## Results for crystals of four elements: minimum direct gap and formation energy

Below, the minimum direct gap and formation energy are listed for 13 crystals of four elements. These values were obtained from calculations with r2SCAN+rVV10 in the unnamed code.

```
crystal             minimum direct gap (eV)  formation energy (eV/atom)
Sr2ZrTiO6 (Fm-3m)                     2.926                      −3.568
Ba2LaTaO6 (R-3)                       4.304                      −3.437
Mg4ZrHfO8 (C2/m)                      4.573                      −3.284
SrHfAl2O6 (P4/mmm)                    3.247                      −3.277
CaMgSi2O6 (C2/c)                      5.963                      −3.247
CaZr2PbO6 (Cmmm)                      3.391                      −3.149
LaScGa2O6 (I-42m)                     3.590                      −2.887
TiTl4SnF12 (P-3m1)                    4.053                      −2.758
ZrTi2Pb3O9 (Pmm2)                     2.638                      −2.650
LaGa2BiO6 (I-42m)                     3.054                      −2.352
K2Na2I2O (I4/mmm)                     1.943                      −1.544
MgCdPb2O4 (I4mm)                      0.634                      −1.421
In4SbAsP2 (I-42m)                     0.363                      −0.288
```

The minimum direct gap ranges from 0.363 eV for In4SbAsP2 to 5.963 eV for CaMgSi2O6. Where the formation energy is higher, the minimum direct gap is mostly smaller. An exception is seen with TiTl4SnF12 and Sr2ZrTiO6: TiTl4SnF12 has the higher formation energy (−2.758 eV/atom against −3.568 eV/atom), yet its minimum direct gap (4.053 eV) is larger than that of Sr2ZrTiO6 (2.926 eV).

Whether all of these crystals can actually be made is not shown by such calculations, and some exist only on paper.